# Maximum zone-centre phonon frequency without LO shift and formation energy of crystals that contain titanium

The table lists maximum zone-centre phonon frequency without LO shift and formation energy for 6 crystals that contain titanium. All values were calculated with PBEsol in SIESTA.

```
crystal    structure  max. phonon at Γ, no LO shift (cm⁻¹)  formation energy (eV/atom)
TiSnPb2O6      Fm-3m                                   795                      -1.959
HfTiN2        P4/mmm                                   585                      -2.163
TiAl2W          Pmmm                                   365                      -0.219
TiV             Cmmm                                   201                       0.117
CsTiCuN2       P-4m2                                   535                      -0.839
TiNbN2         P-6m2                                   639                      -1.708
```

TiV has the highest formation energy in the table, 0.117 eV/atom. The lowest formation energy belongs to HfTiN2, with -2.163 eV/atom. Crystals with a higher maximum zone-centre phonon frequency without LO shift mostly have a lower formation energy. Compare TiSnPb2O6 and HfTiN2. For TiSnPb2O6, the maximum zone-centre phonon frequency without LO shift is 795 cm⁻¹, for HfTiN2 it is 585 cm⁻¹. So the maximum zone-centre phonon frequency without LO shift of TiSnPb2O6 is higher. But the formation energy of TiSnPb2O6, -1.959 eV/atom, is higher than that of HfTiN2, -2.163 eV/atom. For the 3 crystals that contain nitrogen, the formation energy averages -1.570 eV/atom. For the remaining crystals it averages -0.687 eV/atom.